Calculations with PBE in GPAW 26.7.0 gave the surface energy and work function of 21 films with (110) faces. The table below shows the results.

| crystal | crystal structure | film | surface energy (J/m²) | work function (eV) |
|---|---|---|---|---|
| SrMg(110) | CsCl type | 11.8 Å | 0.485 | 2.8 |
| NaBi(110) | P4/mmm | 4.9 Å | 0.230 | 3.0 |
| Li3In(110) | Fm-3m | 7.0 Å | 0.633 | 3.4 |
| PbBi(110) | P4/mmm | 10.0 Å | 0.379 | 3.5 |
| In(110) | bcc | 13.4 Å | 0.315 | 3.8 |
| MgHg2(110) | I4/mmm | 11.1 Å | 0.269 | 4.0 |
| MgTiTlAg(110) | F-43m | 7.2 Å | 0.861 | 4.1 |
| ScAuSn(110) | half-Heusler | 11.5 Å | 1.260 | 4.1 |
| In2Ni3Bi2(110) | C2/m | 11.9 Å | 0.828 | 4.2 |
| HfPd2(110) | I4/mmm | 9.7 Å | 1.450 | 4.3 |
| MnNiSb(110) | half-Heusler | 8.4 Å | 1.195 | 4.4 |
| NiH(110) | rock salt | 15.8 Å | 1.573 | 4.5 |
| TiRu(110) | CsCl type | 8.7 Å | 2.521 | 4.6 |
| TiAlCo2(110) | P4/mmm | 6.2 Å | 1.893 | 4.6 |
| Ti2RuRe(110) | Heusler | 8.8 Å | 2.658 | 4.6 |
| MnFe2Co(110) | P4mm | 6.0 Å | 2.567 | 4.7 |
| WMo(110) | P4/mmm | 9.0 Å | 3.054 | 4.8 |
| Fe3C2(110) | I4/mmm | 4.0 Å | 0.757 | 4.9 |
| SiSnC2(110) | I-42d | 5.0 Å | 2.038 | 4.9 |
| CrAu4(110) | I4/m | 4.6 Å | 0.941 | 5.1 |
| IrRu(110) | P4/mmm | 3.8 Å | 3.005 | 5.2 |

Most crystals with a higher surface energy also show a larger work function. NiH(110) goes against this tendency when set beside Fe3C2(110). Its surface energy is higher (1.573 J/m² against 0.757 J/m²). Its work function is smaller (4.5 eV against 4.9 eV). Averaged over the 3 crystals that contain bismuth, the work function is 3.6 eV. Averaged over the others, it is 4.4 eV.